# Lattice parameter a, formation energy, density and density of states near the Fermi level calculated for crystals of space group F-43m that contain oxygen

I calculated the lattice parameter a, formation energy, density and density of states near the Fermi level of 7 crystals of space group F-43m that contain oxygen with PBE, using VASP, and collected the results in the following table.

```
crystal     a (Å)  formation energy (eV/atom)  density (g/cm³)  DOS within 0.2 eV of the Fermi level (states/eV per atom)
BaSrHfTaO6  8.257                       −3.12             8.03                                                        0.2
BaSrHfNbO6  8.256                       −3.08             6.99                                                        0.2
KNbCdWO6    7.992                       −2.03             6.82                                                        0.3
KSrNbWO6    8.032                       −2.52             6.40                                                        0.2
KCaNbWO6    7.990                       −2.47             5.88                                                        0.2
KMgNbWO6    7.959                       −2.17             5.75                                                        0.3
SrCaTiNbO6  7.958                       −2.99             4.80                                                        0.2
```

When the crystals were compared, those with a larger lattice parameter a mostly also had a higher density. KSrNbWO6 and KNbCdWO6 went against this. With 8.032 Å, KSrNbWO6 had a larger lattice parameter a than KNbCdWO6, which had 7.992 Å. Even so, the density of KSrNbWO6, 6.40 g/cm³, was lower than that of KNbCdWO6, 6.82 g/cm³. Averaged over the 4 crystals that contain potassium, the lattice parameter a was 7.993 Å. For the other crystals it was 8.157 Å.